Computed distance to the site's neighbours and substitution energy of selected point defects in crystals that contain hafnium

Using the unnamed code with rVV10, the distance to the site's neighbours and substitution energy of 11 point defects in crystals that contain hafnium were calculated, and they are listed in the following table.

```
crystal      crystal structure                      defect  mean distance to neighbours (Å)  substitution energy (eV)
HfTe2                CdI2 type  Ta-doped, cell of 27 atoms                            2.863                       1.8
HfS3                    P2_1/m  Ge-doped, cell of 32 atoms                            2.861                       4.3
Zr2Hf3Se7S3               P3m1  Cl-doped, cell of 45 atoms                            2.755                       0.0
HfPtSn2S8                 P3m1  Se-doped, cell of 36 atoms                            2.721                       0.4
Hf5Te3Se7                 P3m1   V-doped, cell of 45 atoms                            2.711                       1.9
ZrHf2Se4S2                  Cm  As-doped, cell of 27 atoms                            2.690                       2.5
Hf2PtS6                  P-3m1  As-doped, cell of 36 atoms                            2.680                       2.8
Hf4TaTe4S6               P-3m1  Cl-doped, cell of 60 atoms                            2.675                      -1.5
ZrHfTe2Se2                P2/m   S-doped, cell of 24 atoms                            2.567                      -1.3
HfTiSe2S2                 P3m1   P-doped, cell of 24 atoms                            2.554                       2.3
ZrHf3S8                  P-3m1  Ta-doped, cell of 36 atoms                            2.515                       2.1
```

The largest distance to the site's neighbours belongs to Ta-doped HfTe2, at 2.863 Å, while Ta-doped ZrHf3S8 has the smallest, at 2.515 Å. No clear connection between the substitution energy and the distance to the site's neighbours can be seen in this table.

Each defect is neutral, and its energy is calculated for atoms exchanged with the pure elements.